Films with (001) faces: ionisation energy, band gap and electron affinity

The table listed the ionisation energy, band gap and electron affinity of 15 films with (001) faces, calculated with PBEsol in GPAW.

| crystal | crystal structure | film | ionisation energy (eV) | band gap (eV) | electron affinity (eV) |
|---|---|---|---|---|---|
| NaAsF6(001) | Fm-3m | 8.1 Å | 9.840 | 5.28 | 4.556 |
| Ba2SnO4(001) | – | 13 Å, Ba at the surface | 3.798 | 2.51 | 1.290 |
| NaF(001) | rock salt | 9.3 Å | 6.822 | 5.76 | 1.060 |
| SiGe(001) | C2/c | 8.3 Å, H-capped | 4.954 | 1.35 | 3.603 |
| Zr3Se2O4(001) | – | 8 Å, Se at the surface | 5.867 | 0.76 | 5.103 |
| TaAlO4(001) | C2/m | 12.3 Å | 6.896 | 3.82 | 3.077 |
| NaBF4(001) | Cmcm | 10.3 Å | 9.220 | 7.71 | 1.507 |
| Ge(001) | diamond | 5.8 Å, H-capped | 5.101 | 1.84 | 3.260 |
| SiGeO4(001) | P-42_1m | 11.1 Å | 6.428 | 0.93 | 5.498 |
| Ta3N5(001) | – | 10 Å, Ta at the surface | 4.768 | 1.15 | 3.615 |
| PtS2(001) | Pnnm | 7.4 Å | 4.737 | 0.35 | 4.383 |
| NaZnF3(001) | Pnma | 10.8 Å | 7.228 | 3.70 | 3.524 |
| SrZrO3(001) | Pnma | 8.6 Å | 5.836 | 3.57 | 2.269 |
| CaF2(001) | Pnma | 3.5 Å | 9.075 | 7.49 | 1.581 |
| NaBH4(001) | P4_2/nmc | 8.7 Å | 6.703 | 5.80 | 0.904 |

A larger electron affinity mostly went together with a smaller band gap. Compared with Ge(001), NaAsF6(001) had a larger electron affinity, 4.556 eV against 3.260 eV, but a larger band gap, 5.28 eV against 1.84 eV, contrary to the tendency. TaAlO4(001) and Ba2SnO4(001) likewise did not follow the tendency: with 3.077 eV against 1.290 eV, TaAlO4(001) had the larger electron affinity, while its band gap was larger, at 3.82 eV against 2.51 eV for Ba2SnO4(001). Averaged over the 3 crystals that contain germanium, the electron affinity was 4.120 eV, and over the rest 2.739 eV.